**Calculated mean nearest-neighbour distance, minimum direct gap and surface energy for films that contain oxygen**

The table below lists the mean nearest-neighbour distance, minimum direct gap and surface energy of 12 films that contain oxygen, all calculated with HSE06 in VASP.

```
crystal	crystal structure	film	mean nearest-neighbour distance (Å)	minimum direct gap (eV)	surface energy (J/m²)
ZrGeO4(101)	I4_1/a	8.8 Å	1.8106	5.209	1.6
CaAl2O4(010)	P2_1/m	5.7 Å	1.9243	5.185	1.0
Ta2ZnO6(100)	P4_2/mnm	4.7 Å	1.8676	5.088	0.9
Ta2O5(001)	C2/c	8.0 Å	1.8371	4.565	1.6
NbAlO4(010)	P2_12_12	4.9 Å	1.8233	4.208	1.0
SiGeN2O(010)	Cc	11.3 Å	1.6768	4.014	2.0
SrGeTeO6(11-20)	P312	7.6 Å	1.8988	3.483	1.2
In2O3(0001)	R-3c	9.7 Å	2.0728	2.867	1.2
TaNO(100)	P2_1/c	14.7 Å	1.9911	2.736	1.4
SnO2(101)	rutile	10.7 Å	2.0200	2.272	1.6
La2O3(10-11)	P-3m1	8.9 Å	2.2803	2.128	1.1
KTlO(010)	C2/m	7.2 Å	2.3884	2.050	0.2
```

Of all entries, KTlO(010) has the smallest minimum direct gap at 2.050 eV, whereas ZrGeO4(101) reaches 5.209 eV, the largest minimum direct gap listed. Crystals with a larger mean nearest-neighbour distance tend to have a smaller minimum direct gap.

This does not hold for CaAl2O4(010) compared with SiGeN2O(010). With a larger mean nearest-neighbour distance, 1.9243 Å versus 1.6768 Å, CaAl2O4(010) nonetheless has a larger minimum direct gap, 5.185 eV versus 4.014 eV. Close agreement in mean nearest-neighbour distance between CaAl2O4(010) (1.9243 Å) and SrGeTeO6(11-20) (1.8988 Å) is not matched by their minimum direct gap, which is 5.185 eV and 3.483 eV.